Listed below are the band gap, shear modulus and elastic constant C12 of 6 crystals that contain cadmium, as calculated with r2SCAN in the unnamed code. Unlike the other columns, the mean atomic mass is simply worked out from the formula.

```
crystal,structure,band gap (eV),shear modulus (GPa),C12 (GPa),mean atomic mass (u)
CdP2,I4_122,0.99,28.55,45.48,58.1
YCd4BiO4,P4/mmm,0.00,28.59,87.06,81.2
CdTe,zinc blende,1.17,14.08,34.71,120.0
CdHg2Se3,P3m1,0.00,13.76,41.49,125.1
CdRe3Ge2,P6/mmm,0.00,86.48,156.05,136.0
CdHg2Te3,P3m1,0.00,13.33,31.18,149.4
```

Looking at the elastic constant C12 column, the values range from 31.18 GPa for CdHg2Te3 up to 156.05 GPa for CdRe3Ge2. In most cases, the crystal with the higher elastic constant C12 also has the higher shear modulus. This does not hold for CdHg2Se3 and CdTe. The elastic constant C12 of CdHg2Se3 is higher (41.49 GPa against 34.71 GPa), but its shear modulus of 13.76 GPa is lower than the 14.08 GPa of CdTe.